# Results for crystals of space group P4/mmm: elastic constant C11, elastic constant C12 and volume per atom

This table contains elastic constant C11, elastic constant C12 and volume per atom of 16 crystals of space group P4/mmm, computed at the PET-OMAD-S level with UPET 0.3.1. Calculations of this kind do not establish that every one of these crystals can be made. Some of them exist only on paper.

```
crystal     C11 (GPa)  C12 (GPa)  volume per atom (Å³)
TaCu2Ir        332.62      250.3                  13.7
Al2RhIr        328.78      148.5                  13.2
Hf2SiC         278.49      171.7                  15.5
ZnAgPt2        272.86      106.1                  14.8
YAl2InAs4      128.58       68.8                  21.1
Ta3Ge5         108.63      199.7                  16.5
LuYIn6          86.29       45.8                  23.5
Zn3SnTe4        84.74       49.1                  24.8
NaAgCl2         58.77       38.1                  20.8
Li2InAs         55.66       42.1                  17.2
Cs2CuSbBr6      50.77       14.0                  32.3
La6MgIn         49.62       27.9                  31.2
Cs2AgBiI6       42.99        8.1                  43.8
Li6MgZn         40.96        3.7                  17.8
KLaSn2Te6       36.72       36.3                  36.6
CsRbH2          22.93       10.7                  28.5
```

Where the elastic constant C11 is higher, the volume per atom is usually smaller. An exception is seen for Zn3SnTe4 and Li6MgZn: Zn3SnTe4 has the higher elastic constant C11 of the two (84.74 GPa against 40.96 GPa), yet its volume per atom is larger (24.8 Å³ against 17.8 Å³). Against the tendency as well, a volume per atom of 21.1 Å³ is computed for YAl2InAs4, which is larger than the 17.2 Å³ of Li2InAs, although the elastic constant C11 of YAl2InAs4 (128.58 GPa) is higher than that of Li2InAs (55.66 GPa). The volume per atom ranges from 13.2 Å³ for Al2RhIr to 43.8 Å³ for Cs2AgBiI6.